Below are the density of states near the Fermi level and density for 13 crystals of space group I4/mmm. All values are my own calculations, done with PBE in SIESTA 5.4.2.

```
crystal   DOS within 0.2 eV of the Fermi level (states/eV per atom)  density (g/cm³)
Li2PdH2                                                         0.1            4.063
BaN2                                                            0.6            4.874
LaFe2P2                                                         0.7            6.478
LaCo2B2                                                         0.4            6.947
SrPd2Sb2                                                        0.4            7.329
LaPd2Ge2                                                        0.5            8.228
Co                                                              1.4            8.814
ZrAg2                                                           0.6            8.897
Co2Rh2Ru                                                        1.2           10.903
Ag3W                                                            1.0           12.392
Ta2CuRu                                                         0.7           14.054
Ru2W                                                            1.3           14.509
Ru3W2                                                           0.9           14.966
```

On the whole, the density of states near the Fermi level is higher where the density is higher. Ta2CuRu and Co go against this. Ta2CuRu has the higher density of the two, 14.054 g/cm³ compared with 8.814 g/cm³, but its density of states near the Fermi level, 0.7 states/eV per atom, is lower than the 1.4 states/eV per atom of Co. Likewise, SrPd2Sb2 does not follow the trend when set against BaN2: with 7.329 g/cm³ its density is higher than the 4.874 g/cm³ of BaN2, and still its density of states near the Fermi level is lower (0.4 states/eV per atom vs. 0.6 states/eV per atom). I get the highest density for Ru3W2, at 14.966 g/cm³, and the lowest density for Li2PdH2, at 4.063 g/cm³. I split the table: the 4 crystals that contain ruthenium average 13.608 g/cm³ in density, the remaining ones 7.558 g/cm³.